### Table of effective electron mass and Young's modulus for crystals that contain tellurium

In this exercise we work with 10 crystals that contain tellurium, whose effective electron mass and Young's modulus were computed at the LDA level in GPAW.

\begin{tabular}{lrr}
\hline
crystal & electron mass (mₑ) & Young's modulus (GPa) \\
\hline
ZnTe (wurtzite) & 0.1 & 67.38 \\
WMoTe4 (P-6m2) & 0.4 & 90.65 \\
LiYTe2 (R-3m) & 0.3 & 59.32 \\
MgTe (wurtzite) & 0.2 & 32.34 \\
ZnTe (zinc blende) & 0.1 & 69.51 \\
CdTe (wurtzite) & 0.1 & 41.90 \\
Tl2TeCl6 (Fm-3m) & 0.4 & 29.04 \\
BeTe (zinc blende) & 0.3 & 105.33 \\
PbTe (rock salt) & 0.1 & 74.55 \\
Na2Ca3Te4 (P-43m) & 0.3 & 14.42 \\
\hline
\end{tabular}

Comparing Young's modulus with effective electron mass row by row, no consistent pattern appears. At the top of the range stands BeTe, with a Young's modulus of 105.33 GPa. At the bottom stands Na2Ca3Te4, with 14.42 GPa.